Calculated surface energy and mean nearest-neighbour distance of 18 films with (100) faces (PET-MAD-S 1.6, UPET).

```
crystal	crystal structure	film	surface energy (J/m²)	mean nearest-neighbour distance (Å)
PdF2(100)	P4_2/mnm	9.6 Å	0.7	2.062
BaClF(100)	P4/nmm	4.3 Å	0.4	2.712
TiTaSi2(100)	Immm	8.9 Å	2.1	2.565
HfCo2Si2(100)	I4/mmm	7.5 Å	2.9	2.321
GeAs(100)	I4mm	16.8 Å	0.6	2.494
BaS2(100)	Cmmm	4.3 Å	0.6	2.411
NaLaTi2O6(100)	I-42m	10.9 Å	1.1	1.975
Cd4HgTe5(100)	I-4	5.1 Å	0.4	2.718
Ta3NbN4(100)	Imm2	7.3 Å	3.4	2.132
RuB2(100)	Pmmn	4.3 Å	2.9	1.851
Sn(100)	Imma	11.5 Å	0.4	3.011
TaNbN2(100)	Imm2	7.3 Å	3.4	2.139
Cd2SeS(100)	Pmn2_1	4.2 Å	0.3	2.492
NaZnSb(100)	P4/nmm	4.4 Å	0.4	2.771
NiRhAs(100)	P4/nmm	5.3 Å	1.6	2.366
ZnCd4Te5(100)	Imm2	9.2 Å	0.3	2.720
TaGa3(100)	I4/mmm	5.8 Å	1.7	2.672
Ti3MoN2(100)	Imm2	4.2 Å	2.1	2.047
```

A higher surface energy tends to go with a smaller mean nearest-neighbour distance, with some exceptions. HfCo2Si2(100) is an exception: its surface energy is higher than that of NaLaTi2O6(100) (2.9 J/m² against 1.1 J/m²), yet its mean nearest-neighbour distance is larger (2.321 Å against 1.975 Å). Of all entries, Sn(100) has the largest mean nearest-neighbour distance and RuB2(100) the smallest mean nearest-neighbour distance, at 3.011 Å and 1.851 Å.